**Calculated values of minimum direct gap, density and lattice parameter a for crystals with the rock-salt structure**

Calculations with r2SCAN+SOC, performed in VASP 6.6.1, yield the minimum direct gap, density and lattice parameter a of the 14 crystals with the rock-salt structure listed below. Mean atomic masses are included for reference. They are fixed by the formula and are not calculated quantities.

```
crystal  mean atomic mass (u)  minimum direct gap (eV)  density (g/cm³)   a (Å)
PbSe                    143.1                     0.22             8.15  6.1564
LiI                      66.9                     4.77             4.07  6.0207
SnSe                     98.8                     0.20             6.07  6.0028
PbS                     119.6                     0.30             7.54  5.9521
NaBr                     51.4                     4.86             3.27  5.9325
SnS                      75.4                     0.17             5.14  5.7973
AgBr                     93.9                     3.02             6.45  5.7821
LiBr                     43.4                     5.70             3.51  5.4783
LiCl                     21.2                     7.26             2.11  5.1074
YN                       51.5                     0.96             5.82  4.8965
ScN                      29.5                     1.28             4.28  4.5076
GaN                      41.9                     3.33             7.38  4.2234
AlN                      20.5                     6.61             4.15  4.0346
LiF                      13.0                    10.31             2.72  3.9884
```

The largest minimum direct gap in the table belongs to LiF, with 10.31 eV, and the smallest to SnS, with 0.17 eV. A higher mean atomic mass goes, as a rule, with a smaller minimum direct gap. The tendency does not hold for LiI and ScN. With a mean atomic mass of 66.9 u, LiI exceeds ScN (29.5 u), but the minimum direct gap of LiI, 4.77 eV, is larger than that of ScN, 1.28 eV. Another case of this kind concerns PbS and SnS. Although the mean atomic mass of PbS (119.6 u) is higher than that of SnS (75.4 u), the minimum direct gap of PbS, 0.30 eV, is larger than the 0.17 eV found for SnS. The 4 crystals that contain lithium have a mean minimum direct gap of 7.01 eV. For the remaining crystals the mean is 2.10 eV.